Crystals of space group Pm that contain platinum: lattice parameter b and mean nearest-neighbour distance

For 13 crystals of space group Pm that contain platinum, the lattice parameter b and mean nearest-neighbour distance were calculated with PBE using CP2K 2026.2. The results are collected in the following table.

| crystal | b (Å) | mean nearest-neighbour distance (Å) |
|---|---|---|
| NiPtSiGe | 3.5412 | 2.38 |
| Hf4PtSi3 | 3.8088 | 2.61 |
| Ti4PtSi3 | 3.6924 | 2.51 |
| Ni2PdPtGe4 | 3.5957 | 2.43 |
| Co3PtSi3Ge | 3.2758 | 2.33 |
| PdPt3SiGe3 | 3.7062 | 2.50 |
| Al4Ni3Pt | 3.9458 | 2.45 |
| Ni2Pt2Si3Ge | 3.5460 | 2.37 |
| Pd3Pt5Si8 | 3.5992 | 2.45 |
| NiPt3Si4 | 3.5738 | 2.39 |
| Ti2PtWSi4 | 3.6673 | 2.49 |
| CoPtSiGe | 3.4822 | 2.36 |
| Zr4PtSi3 | 3.8278 | 2.64 |

In general, the mean nearest-neighbour distance is larger where the lattice parameter b is larger. A counterexample is provided by Al4Ni3Pt and Ti4PtSi3. The former has the larger lattice parameter b, 3.9458 Å as opposed to 3.6924 Å, but the smaller mean nearest-neighbour distance, 2.45 Å as opposed to 2.51 Å.